**Density and volume per atom of crystals that contain hafnium**

This table gives calculated values of the density and volume per atom for 11 crystals that contain hafnium, obtained with PET-OMAD-S+D3(BJ) in UPET. No calculation is involved in the mean atomic mass, which follows from the composition given by the formula.

```
crystal            density (g/cm³)  volume per atom (Å³)  mean atomic mass (u)
HfO2 (fluorite)              11.15                  10.4                 70.16
HfO2 (P4_2/nmc)              10.93                  10.7                 70.16
HfTiO4 (P2_12_12)             7.36                  10.9                 48.39
Sr2HfTiO6 (I4/m)              6.70                  12.3                 49.76
HfSi4GeO12 (C2)               3.83                  13.4                 30.86
Hf2GeN4 (P2_1/m)              8.11                  14.2                 69.38
HfNCl (R-3m)                  7.86                  16.1                 75.98
SrHfS3 (P4mm)                 5.15                  23.4                 72.46
MgHfS3 (P4mm)                 4.17                  23.8                 59.80
HfSnCl8 (P-1)                 3.81                  25.3                 58.08
Hf3GeO8 (P312)                3.88                  26.2                 61.34
```

Hf3GeO8 has the largest volume per atom in the table (26.2 Å³). The smallest volume per atom is found for HfO2 (fluorite) (10.4 Å³). As a rule, a larger volume per atom goes with a lower density, though not in every case.

Compare SrHfS3 (volume per atom 23.4 Å³, density 5.15 g/cm³) with HfSi4GeO12 (volume per atom 13.4 Å³, density 3.83 g/cm³). The volume per atom is larger for SrHfS3, but the density is higher, contrary to the tendency. Although the atoms of SrHfS3 take up more room than those of HfSi4GeO12, SrHfS3 is the denser of the two. Its atoms are heavier on average, at 72.46 u compared with 30.86 u. Since density is mean atomic mass over volume per atom, this difference in mass decides the result. Although the volume per atom of HfO2 (P4_2/nmc) (10.7 Å³) is close to that of HfTiO4 (10.9 Å³), the density of HfO2 (P4_2/nmc) is 10.93 g/cm³, clearly different from the 7.36 g/cm³ of HfTiO4.